# Computed values of volume per atom, formation energy, band gap and density in crystals of space group P4/mmm that contain oxygen

Each row of the table is one of 9 crystals of space group P4/mmm that contain oxygen. The columns hold volume per atom, formation energy, band gap and density. These were obtained from calculations with PBE+D3(BJ) in CP2K.

```
crystal,volume per atom (Å³),formation energy (eV/atom),band gap (eV),density (g/cm³)
Ag6BrClO2,18.096,-0.133,0.0,7.3
Ba2CaPbO,30.360,-1.447,0.0,5.9
Ba2SrPbO,31.891,-1.457,0.0,6.1
Na6BrClO2,18.302,-1.563,2.1,2.6
SrGe2PbO6,11.680,-1.789,0.0,7.6
KLuSn2O6,13.308,-1.897,1.0,6.8
LiGaO2,8.519,-1.903,0.8,5.3
Li6BrClO2,11.517,-1.939,4.9,2.7
SrCaGe2O6,11.140,-2.227,0.0,5.5
```

Of all crystals in the table, Ba2SrPbO has the largest volume per atom, with 31.891 Å³. LiGaO2 has the smallest, with 8.519 Å³. The volume per atom and the formation energy mostly rise together. Where the volume per atom is larger, the formation energy is usually higher too. The tendency does not hold for every pair. For Ba2SrPbO, the volume per atom is larger than for Ag6BrClO2 (31.891 Å³ and 18.096 Å³), but the formation energy is lower (-1.457 eV/atom and -0.133 eV/atom). Ag6BrClO2 and Na6BrClO2 have nearly the same volume per atom, 18.096 Å³ and 18.302 Å³. Their formation energy differs clearly, with -0.133 eV/atom for Ag6BrClO2 and -1.563 eV/atom for Na6BrClO2. PBE+D3(BJ) usually gives band gaps that are smaller than measured ones.